# Maximum shift of a host atom and density of states near the Fermi level for a set of hydrogen interstitials

Listed: maximum shift of a host atom and density of states near the Fermi level of 10 hydrogen interstitials, computed with LDA in GPAW.

```
crystal,crystal structure,defect,max. shift of a host atom (Å),DOS within 0.4 eV of the Fermi level (states/eV per atom)
Ta2Si,I4/mcm,"H interstitial, cell of 25 atoms",0.05,0.56
TaB2,P6/mmm,"H interstitial, cell of 25 atoms",0.06,0.30
TiNbAlC,P-3m1,"H interstitial, cell of 33 atoms",0.08,0.32
TiNbAl6,C2/m,"H interstitial, cell of 25 atoms",0.08,0.26
Nb2GaC,P6_3/mmc,"H interstitial, cell of 33 atoms",0.09,0.37
YTi2Ga4,I4/mmm,"H interstitial, cell of 29 atoms",0.11,0.71
Ge3Sn,P3m1,"H interstitial, cell of 33 atoms",0.18,0.17
Si2GeSn,P3m1,"H interstitial, cell of 33 atoms",0.84,0.14
Si4GeC,Imm2,"H interstitial, cell of 31 atoms",0.92,0.13
Ge8Sn3C,Pm,"H interstitial, cell of 25 atoms",1.44,0.18
```

A larger maximum shift of a host atom mostly goes with a lower density of states near the Fermi level here. Compare the H interstitial in YTi2Ga4 (maximum shift of a host atom 0.11 Å, density of states near the Fermi level 0.71 states/eV per atom) with the H interstitial in TaB2 (maximum shift of a host atom 0.06 Å, density of states near the Fermi level 0.30 states/eV per atom). The H interstitial in YTi2Ga4 has the larger maximum shift of a host atom, yet the higher density of states near the Fermi level.

The mean maximum shift of a host atom is 0.84 Å for the 4 crystals that contain germanium and 0.08 Å for all others. The maximum shift of a host atom ranges from 0.05 Å for the H interstitial in Ta2Si to 1.44 Å for the H interstitial in Ge8Sn3C.